**Elastic constant C12 and mean nearest-neighbour distance of crystals of space group P3m1**

The elastic constant C12 and mean nearest-neighbour distance in this table came from PBEsol calculations run in VASP 6.6.1, one for each of the 14 crystals of space group P3m1.

| crystal | C12 (GPa) | mean nearest-neighbour distance (Å) |
|---|---|---|
| Mg4TeSe3 | 37.41 | 2.5951 |
| Al2GaBN4 | 197.97 | 1.7715 |
| BeCd2Te3 | 30.69 | 2.6222 |
| InBAsN | 69.59 | 1.8407 |
| Al3GaIn2N6 | 113.20 | 1.9358 |
| MgHg2Te3 | 32.47 | 2.8057 |
| Ta2WCN2 | 234.28 | 2.1923 |
| Cd3HgTe2Se2 | 39.23 | 2.6901 |
| In3Sb2P | 33.52 | 2.6819 |
| AlIn2SbP2 | 40.67 | 2.5074 |
| Si3Ge2Sn | 39.70 | 2.4266 |
| MgZnSe2 | 43.39 | 2.4745 |
| MoSiC2 | 158.23 | 1.9273 |
| Ga2BiAs | 40.04 | 2.5339 |

There was a rough trend the other way round: a higher elastic constant C12 tended to come with a smaller mean nearest-neighbour distance. One exception was Ta2WCN2 against InBAsN. Ta2WCN2 had the higher elastic constant C12 (234.28 GPa against 69.59 GPa), yet its mean nearest-neighbour distance was larger, 2.1923 Å against 1.8407 Å. Among the 4 crystals that contain nitrogen, the average elastic constant C12 was 153.76 GPa, against 49.53 GPa among all the others. Ta2WCN2 stood out with the highest elastic constant C12 of the set, 234.28 GPa, and BeCd2Te3 with the lowest elastic constant C12, 30.69 GPa.